So far I have finished 9 crystals of space group I-4. The table shows their bulk modulus, shear modulus and elastic constant C44, all calculated with PET-MAD-S 1.6 in UPET 0.3.1.

```
crystal	bulk modulus (GPa)	shear modulus (GPa)	C44 (GPa)
MgHg4S5	55	13.32	21
CaAlGaSe4	28	12.30	18
MgAg2GeSe4	47	13.23	17
BaW2PbO8	68	15.95	21
MgAg2GeTe4	42	13.30	18
Be2SiSnAs4	70	48.97	61
MgAg2GeS4	55	14.93	20
Al2CuAgS4	74	25.35	33
MgGa2GeN4	175	104.72	148
```

The elastic constant C44 ranges from 17 GPa for MgAg2GeSe4 to 148 GPa for MgGa2GeN4. I see a general tendency for a higher elastic constant C44 to go with a higher shear modulus. The trend fails for MgHg4S5 and MgAg2GeS4. MgHg4S5 leads in elastic constant C44, 21 GPa to 20 GPa, and yet its shear modulus of 13.32 GPa is lower than the 14.93 GPa of MgAg2GeS4. The elastic constant C44 shows no steady direction along MgAg2GeS4 20 GPa, MgAg2GeSe4 17 GPa, MgAg2GeTe4 18 GPa, where one element is replaced by the next one down its group.